Calculated effective electron mass and minimum direct gap of crystals that contain aluminium

The following values of effective electron mass and minimum direct gap were computed for 9 crystals that contain aluminium. All calculations were performed with SCAN in GPAW 26.7.0. The crystal structures had been relaxed with PBEsol before these calculations were made.

```
crystal,structure,electron mass (mₑ),minimum direct gap (eV)
Al4Ga2As5P,P3m1,0.12,1.386
Al2CuAgSe4,I-4,0.15,1.407
Al2SbAs,P-4m2,0.17,0.991
Al3As2P,P3m1,0.32,2.559
Al2GaBN4,P3m1,0.32,3.986
Al2GaInO6,R3,0.33,3.765
Al2GaAs2P,P3m1,0.33,1.779
MgAl2C2,P-3m1,0.36,3.387
AlBN2,R3m,0.42,4.544
```

The minimum direct gap and the effective electron mass are seen to rise together in most cases, so that crystals with a larger minimum direct gap tend to show a larger effective electron mass. The trend does not hold for Al2GaBN4 and Al2GaAs2P: although Al2GaBN4 has the larger minimum direct gap of the two (3.986 eV against 1.779 eV), its effective electron mass of 0.32 mₑ is smaller than the 0.33 mₑ of Al2GaAs2P. The effective electron mass ranges from 0.12 mₑ for Al4Ga2As5P to 0.42 mₑ for AlBN2.